**C-axis product of resistivity and mean free path, c-axis Drude plasma energy and density of crystals of space group I4/mmm**

We calculated the c-axis product of resistivity and mean free path, c-axis Drude plasma energy and density of 11 crystals of space group I4/mmm with PBE, using VASP. The results are collected in the table.

| crystal | c-axis product of resistivity and mean free path (×10⁻¹⁶ Ω m²) | c-axis Drude plasma energy (eV) | density (g/cm³) |
|---|---|---|---|
| SrRh2P2 | 16.4 | 4.0 | 6.33 |
| Zr2VN3 | 27.4 | 3.4 | 6.72 |
| LaRu2Si2 | 9.6 | 5.4 | 7.35 |
| BaRu2P2 | 32.6 | 2.6 | 6.65 |
| Mn2NiPt | 6.8 | 6.5 | 10.85 |
| TlNi2S2 | 28.3 | 2.3 | 6.85 |
| BaRh2B2 | 47.1 | 2.3 | 6.87 |
| Cu2Pt | 10.7 | 6.4 | 13.49 |
| LaPt2B2C | 10.9 | 5.1 | 11.43 |
| Zr2TiC3 | 35.0 | 2.9 | 6.04 |
| IrRu4 | 5.4 | 8.2 | 14.20 |

Of the crystals in the table, IrRu4 had the highest density (14.20 g/cm³) and Zr2TiC3 the lowest density (6.04 g/cm³). Crystals with a higher density mostly had a smaller c-axis product of resistivity and mean free path, though not in every case. The trend did not hold for BaRh2B2 and SrRh2P2: BaRh2B2 had the higher density (6.87 g/cm³, against 6.33 g/cm³ for SrRh2P2), but its c-axis product of resistivity and mean free path, 47.1 ×10⁻¹⁶ Ω m², was larger than that of SrRh2P2, 16.4 ×10⁻¹⁶ Ω m². We split the table into the 3 crystals that contain platinum and the rest. Their mean densities were 11.92 g/cm³ and 7.63 g/cm³.